**Crystals of three elements and their calculated Poisson's ratio, transverse speed of sound, elastic constant C11 and bulk modulus**

For 12 crystals of three elements, I computed the Poisson's ratio, transverse speed of sound, elastic constant C11 and bulk modulus with UPET at the PET-OMat-S level, and the results are collected in the following table.

```
crystal      structure  Poisson's ratio  transverse speed of sound (km/s)  C11 (GPa)  bulk modulus (GPa)
Nb4CrN5         I4/mmm           0.3133                             3.928      448.9                 277
Ta3VC2            P3m1           0.3020                             2.846      419.6                 230
ScAlO3             R3c           0.2690                             4.951      359.4                 178
CoNi2Cu            R3m           0.3086                             3.016      331.4                 187
Fe2Co5Ni        P4/mmm           0.3393                             2.609      295.4                 165
Ti2TaW5         I4/mmm           0.3982                             1.787      295.1                 222
AlCuIr    half-Heusler           0.4901                             0.556      161.4                 159
ZnPdO2            R-3m           0.3318                             2.674      153.8                 133
BaGa2B2         I4/mmm           0.2298                             2.687      139.3                  62
NiCuTe2           R-3m           0.3563                             1.771      110.3                  79
CdHgS2           P-4m2           0.3490                             1.704       80.3                  51
GePb2C            P3m1           0.3629                             1.318       59.0                  46
```

Crystals with a higher bulk modulus mostly have a higher elastic constant C11 as well. Ti2TaW5 does not fit this tendency: its bulk modulus is higher than that of ScAlO3 (222 GPa against 178 GPa), yet its elastic constant C11 is lower (295.1 GPa against 359.4 GPa). The bulk modulus ranges from 46 GPa for GePb2C to 277 GPa for Nb4CrN5.